Calculations with PBEsol in VASP 6.6.1 give the density of states near the Fermi level and formation energy of the 11 crystals of space group C2/m listed in the table below. The mean atomic mass in the table is not a result of the calculations. It follows directly from the formula.

| crystal | DOS within 0.2 eV of the Fermi level (states/eV per atom) | formation energy (eV/atom) | mean atomic mass (u) |
|---|---|---|---|
| MgHg2 | 0.3 | -0.2016 | 141.83 |
| W2Mo3 | 0.5 | -0.0061 | 131.11 |
| Co4NiPt2 | 1.2 | 0.0077 | 97.80 |
| AlGaNi4Re2 | 1.1 | -0.0260 | 87.99 |
| Ti2Mo3 | 1.0 | -0.0885 | 76.72 |
| FeCo2Pd | 1.1 | 0.1617 | 70.03 |
| Co2Cu | 0.9 | 0.1021 | 60.47 |
| TiAlBi2O6 | 0.3 | -2.1273 | 58.88 |
| ZrTiCo4Si4 | 0.5 | -0.7916 | 48.72 |
| ScFe2BiO6 | 0.5 | -1.5702 | 46.16 |
| Cr2NiS4 | 0.5 | -0.6378 | 41.56 |

On the whole, the formation energy is higher where the density of states near the Fermi level is higher. This is a tendency, not a strict law. One departure from the rule is found in ScFe2BiO6, whose density of states near the Fermi level of 0.5 states/eV per atom is higher than the 0.3 states/eV per atom of MgHg2, while its formation energy of -1.5702 eV/atom is lower than the -0.2016 eV/atom of MgHg2.